# Calculated density and volume per atom of crystals of 5 elements

Calculated with PET-OMAD-S in UPET, the density and volume per atom of 7 crystals of 5 elements are collected in the table below. The mean atomic mass is not a calculated result. It follows directly from the formula.

```
crystal        structure  density (g/cm³)  mean atomic mass (u)  volume per atom (Å³)
ZnGa2CdCu2S6          P1            4.545                  53.1                  19.4
YScAl2Ga2N6         Pmm2            5.540                  34.3                  10.3
AlGaIn4Sb2As4       P3m1            5.353                  91.6                  28.4
RbSrLaTeO6         F-43m            5.520                  53.6                  16.1
Al2Ga6Sb2AsP5         Pm            4.384                  59.1                  22.4
LuNbSiGeO8         I-4m2            6.103                  41.4                  11.3
ScAlGaInN4            Pm            5.104                  39.1                  12.7
```

Density and volume per atom tend to move in opposite directions here, with some exceptions. Against the tendency, AlGaIn4Sb2As4 shows a higher density than ZnGa2CdCu2S6 (5.353 g/cm³ vs. 4.545 g/cm³), while its volume per atom is larger (28.4 Å³ vs. 19.4 Å³). AlGaIn4Sb2As4 is denser than ZnGa2CdCu2S6 even though it has the larger volume per atom. The reason is that its atoms are heavier on average: 91.6 u against 53.1 u. Density ranges from 4.384 g/cm³ for Al2Ga6Sb2AsP5 up to 6.103 g/cm³ for LuNbSiGeO8.